This table lists the band gaps of 10 crystals of space group F-43m that contain oxygen, as calculated with PBE0@PBE in GPAW 26.7.0. Relaxation of the structures had been done with PBEsol in advance. Mean atomic masses in the table follow from the formulas and are not results of the calculations.

| crystal | mean atomic mass (u) | band gap (eV) |
|---|---|---|
| Be4TeO7 | 22.97 | 4.0 |
| ZnAl4CdO8 | 29.55 | 5.7 |
| Li5PO | 11.67 | 2.1 |
| Li5AsO | 17.95 | 1.7 |
| MgZnO2 | 30.42 | 4.3 |
| Li5SbO | 24.64 | 2.1 |
| Li5BiO | 37.10 | 1.3 |
| MgAl4PbO8 | 33.39 | 3.9 |
| MgAl4HgO8 | 32.92 | 4.8 |
| CaMgAl4O8 | 21.45 | 7.0 |

For this set of crystals, band gap and mean atomic mass vary without any clear connection. Down the group, with all else equal, the band gap shows no steady trend: Li5PO 2.1 eV, Li5AsO 1.7 eV, Li5SbO 2.1 eV, Li5BiO 1.3 eV.